### A survey of crystals that contain arsenic: computed band gap and volume per atom

The following table reports calculated values of the band gap and volume per atom for 14 crystals that contain arsenic, obtained at the r2SCAN level in VASP. The column of mean atomic masses derives from the formulas and not from the calculations.

```
crystal,band gap (eV),mean atomic mass (u),volume per atom (Å³)
LaAs (zinc blende),1.681,106.92,39.247
NaSr2AsCl2 (P-6m2),0.513,57.34,29.722
GaInSbAs (P3m1),0.000,95.31,28.706
MgZnSn2As4 (Aem2),0.197,78.35,26.535
In2SbAs (P-6m2),0.000,106.58,25.913
In4Cu2AsPSe4 (C222),0.000,84.01,25.438
Ga3InAs4 (Pmm2),0.548,77.96,24.105
LiAsCl6 (R-3),1.573,36.82,22.615
SrAsH (R3m),0.986,54.52,22.406
YSc2As3 (P4/mmm),0.000,67.26,22.071
In2AsP (Imm2),0.000,83.88,21.913
Al2AsP (F-43m),1.763,39.96,21.637
Y4AsClO4 (P2/m),1.252,53.00,17.204
Al3B5As8 (Pm),0.000,45.90,17.052
```

Al3B5As8 has the smallest volume per atom in the table, 17.052 Å³, whereas that of LaAs, 39.247 Å³, is the largest. In most of these crystals a higher mean atomic mass is matched by a larger volume per atom, although this holds as a tendency rather than a rule. A counterexample is provided by In4Cu2AsPSe4, whose mean atomic mass is higher than that of NaSr2AsCl2 (84.01 u against 57.34 u) while its volume per atom is smaller (25.438 Å³ against 29.722 Å³). A similar mean atomic mass does not guarantee a similar volume per atom: LaAs and In2SbAs, with 106.92 u and 106.58 u, have volumes per atom of 39.247 Å³ and 25.913 Å³.

Some of the crystals considered here exist only on paper, and calculations of this kind do not reveal whether all of them can be made.